# Calculated Fermi velocity and net spin moment per atom for crystals that contain cobalt

The values in the following table are Fermi velocity and net spin moment per atom for 7 crystals that contain cobalt, all computed with vdW-DF-cx in SIESTA 5.4.2.

```
crystal,structure,mean Fermi velocity (×10⁵ m/s),net moment per atom (μB)
CoRuSi,half-Heusler,2.3,0.47
TiMnCo2,Heusler,2.8,1.21
Co2Rh,CdI2 type,3.0,1.26
CoRu,CsCl type,3.1,0.77
MnFeCoPd,Pmmm,3.1,2.15
TiCo,CsCl type,3.2,0.30
CoPt3,Cu3Au type,3.2,0.68
```

Sorting by net spin moment per atom does not bring the Fermi velocities into any recognisable order. MnFeCoPd has the largest net spin moment per atom here, at 2.15 μB, and TiCo the smallest, at 0.30 μB.